This covers 6 sheets that contain selenium. The band gap and mean nearest-neighbour distance in the table were all obtained from PBE+D4 calculations in VASP.

```
crystal	form	band gap (eV)	mean nearest-neighbour distance (Å)
Sb2Te2Se	2 layers	0.37	2.97
In2TeSe	2 layers	0.77	2.75
GaInSe3	2 layers	0.00	2.51
GaAgSeS	single layer	0.00	2.45
GaAuSeS	single layer	0.00	2.44
GaCuSeS	single layer	0.00	2.32
```

As a rule, a larger band gap goes along with a larger mean nearest-neighbour distance in this table, though it doesn't hold for every pair. In2TeSe and Sb2Te2Se go against it. The band gap of In2TeSe is larger than that of Sb2Te2Se (0.77 eV and 0.37 eV), but the mean nearest-neighbour distance of In2TeSe is smaller: 2.75 Å compared with 2.97 Å. Of all the crystals listed, Sb2Te2Se has the largest mean nearest-neighbour distance and GaCuSeS the smallest mean nearest-neighbour distance: 2.97 Å and 2.32 Å, respectively.